## The minimum direct gaps of crystals that contain sodium

Using GPAW with PBE+D3(BJ), the minimum direct gaps were calculated for 9 crystals that contain sodium, and the results are gathered in the table. The geometries were taken from an earlier relaxation carried out with PBEsol. The mean atomic mass in the table requires no calculation, since it follows from the formula.

| crystal | structure | minimum direct gap (eV) | mean atomic mass (u) |
|---|---|---|---|
| NaPF6 | Fm-3m | 7.237 | 20.99 |
| KNa2AsO4 | I-42m | 4.003 | 28.00 |
| NaHO | P2_1/m | 3.168 | 13.33 |
| NaLi2AgH8N4 | C2 | 2.877 | 13.05 |
| NaSr2ClO6 | Fm-3m | 1.273 | 32.97 |
| K2Na2Cl2O | I4/mmm | 1.202 | 30.15 |
| NaSr2BrO6 | Fm-3m | 1.111 | 37.41 |
| NaSbTe2 | R-3m | 1.075 | 99.99 |
| Na6AsPSe4S4 | P1 | 1.007 | 43.00 |

- At one end of the range sits NaPF6, with a minimum direct gap of 7.237 eV. At the other end is Na6AsPSe4S4, with 1.007 eV.
- Looking down the table, the crystals with a larger minimum direct gap mostly show a lower mean atomic mass.
- Still, there are departures from the trend, such as NaPF6 and NaLi2AgH8N4. Here NaPF6 has the larger minimum direct gap, at 7.237 eV against 2.877 eV, while its mean atomic mass is higher, at 20.99 u against 13.05 u.